Crystals of four elements: elastic constant C44, bulk modulus and mean nearest-neighbour distance

For 8 crystals of four elements, we calculated the elastic constant C44, bulk modulus and mean nearest-neighbour distance with SevenNet-l3i5+D3(BJ) as implemented in SevenNet.

```
crystal             C44 (GPa)  bulk modulus (GPa)  mean nearest-neighbour distance (Å)
ScAl2GaO6 (P-3m1)         122               208.4                                1.910
Hf2SiSnO8 (I-4m2)          47               202.2                                1.849
AlGa2InO6 (P-3m1)          96               192.0                                1.970
LaAgSeO (P3m1)              7                65.4                                2.456
Li2TaOF5 (P3_1)            41                56.0                                1.934
Mg2CdHg2S5 (I-4m2)         20                55.6                                2.494
Cd3Hg3Se5S (P3m1)          10                50.2                                2.639
LuScBr2O2 (P4mm)           10                45.1                                2.432
```

There is a tendency for the mean nearest-neighbour distance to be smaller where the bulk modulus is higher. The tendency does not hold for Mg2CdHg2S5 and LuScBr2O2. Although Mg2CdHg2S5 has a higher bulk modulus, 55.6 GPa compared with 45.1 GPa, its mean nearest-neighbour distance of 2.494 Å is larger than the 2.432 Å of LuScBr2O2. Across the table, the bulk modulus spans from 45.1 GPa for LuScBr2O2 up to 208.4 GPa for ScAl2GaO6.